The change in volume per atom, maximum gap near the Fermi level and distance to the site's neighbours of tellurium-doped crystals

Each of the 7 tellurium-doped crystals in this table comes with its change in volume per atom, maximum gap near the Fermi level and distance to the site's neighbours, as calculated with PBE in CP2K.

| crystal | crystal structure | defect | change in volume (%) | max. gap near the Fermi level (eV) | mean distance to neighbours (Å) |
|---|---|---|---|---|---|
| MgH2SeO5 | C2/c | Te-doped, cell of 36 atoms | 2.73 | 2.587 | 1.8771 |
| AlP | wurtzite | Te-doped, cell of 36 atoms | 1.84 | 1.958 | 2.6813 |
| GaP | zinc blende | Te-doped, cell of 32 atoms | 3.23 | 1.194 | 2.6881 |
| Al4SbAs3 | Pmm2 | Te-doped, cell of 32 atoms | −0.14 | 1.053 | 2.7577 |
| Al2SbAs | P-4m2 | Te-doped, cell of 32 atoms | 2.02 | 0.811 | 2.7817 |
| PbS | rock salt | Te-doped, cell of 32 atoms | 1.96 | 0.342 | 3.1527 |
| AlGa2As3 | P3m1 | Te-doped, cell of 24 atoms | 3.58 | 0.306 | 2.7341 |

Te-doped MgH2SeO5 has the largest maximum gap near the Fermi level in the table, at 2.587 eV, and Te-doped AlGa2As3 the smallest, at 0.306 eV. There is a clear tendency here for a larger distance to the site's neighbours to come with a smaller maximum gap near the Fermi level.

Compare Te-doped Al2SbAs with Te-doped AlGa2As3. Te-doped Al2SbAs has a larger distance to the site's neighbours, 2.7817 Å against 2.7341 Å, and still its maximum gap near the Fermi level, at 0.811 eV, is larger than that of Te-doped AlGa2As3, at 0.306 eV. Split the table in two. The 3 crystals that contain arsenic average 0.723 eV in maximum gap near the Fermi level, the others 1.520 eV.